**Films with (010) faces compared by electron affinity, band gap, ionisation energy and surface energy**

Collected below are 7 films with (010) faces and their electron affinity, band gap, ionisation energy and surface energy, each value the result of a PBEsol calculation in VASP.

```
crystal,crystal structure,film,electron affinity (eV),band gap (eV),ionisation energy (eV),surface energy (J/m²)
Au2S3(010),Fdd2,10.6 Å,4.89,0.327,5.219,0.52
Sc2AlIn2N5(010),Imm2,9.1 Å,3.14,1.090,4.230,1.00
GaAlAs2(010),Pmc2_1,13.8 Å,3.93,1.175,5.101,0.71
AlInAsP(010),Cc,4.1 Å,3.74,1.826,5.561,0.61
BaSn2PbS4(010),C2/m,4.2 Å,2.45,1.937,4.385,0.24
TiSnO4(010),Cmmm,6.7 Å,5.21,2.338,7.553,0.67
PbCl2(010),Pnma,6.7 Å,4.54,2.699,7.236,0.18
```

- By and large, the larger the electron affinity, the higher the ionisation energy.
- Not every pair fits. With an electron affinity of 4.89 eV, Au2S3(010) is ahead of AlInAsP(010) at 3.74 eV, but its ionisation energy of 5.219 eV is lower than the 5.561 eV of AlInAsP(010).
- Looking at ionisation energy alone, TiSnO4(010) leads with 7.553 eV, and Sc2AlIn2N5(010) trails with 4.230 eV.
- On average, the ionisation energy comes to 4.964 eV for the 3 crystals that contain aluminium, and to 6.098 eV for the rest.